Calculated outward shift of the neighbours and maximum shift of a host atom for nickel vacancies in crystals that contain nickel

The values of outward shift of the neighbours and maximum shift of a host atom shown here for 11 nickel vacancies in crystals that contain nickel come from PBE calculations carried out in VASP.

```
crystal    crystal structure                                      defect  mean outward shift of neighbours (Å)  max. shift of a host atom (Å)
VNiSi           half-Heusler                Ni vacancy, cell of 23 atoms                                 -0.24                           0.62
Cs2Ni3Se4               Fmmm  Ni vacancy (site 2 of 2), cell of 35 atoms                                  0.12                           0.15
Ni2B                  I4/mcm                Ni vacancy, cell of 23 atoms                                 -0.03                           0.14
LuNiSb          half-Heusler                Ni vacancy, cell of 23 atoms                                 -0.04                           0.13
MnInNi2              Heusler                Ni vacancy, cell of 31 atoms                                 -0.06                           0.13
GaNi6Sn                P-6m2  Ni vacancy (site 2 of 2), cell of 23 atoms                                 -0.02                           0.12
Al3Ni2                 P-3m1                Ni vacancy, cell of 29 atoms                                 -0.01                           0.08
Ni2Si           antifluorite                Ni vacancy, cell of 23 atoms                                 -0.08                           0.08
FeNi3                 I4/mmm  Ni vacancy (site 2 of 2), cell of 31 atoms                                 -0.03                           0.05
TiAl3Ni2               P-3m1                Ni vacancy, cell of 23 atoms                                  0.00                           0.04
Ni                       fcc                Ni vacancy, cell of 26 atoms                                 -0.03                           0.03
```

The table shows no clear relationship between the outward shift of the neighbours and the maximum shift of a host atom. The Ni vacancy in VNiSi has the largest maximum shift of a host atom in the table, at 0.62 Å, while the Ni vacancy in Ni has the smallest maximum shift of a host atom, at 0.03 Å.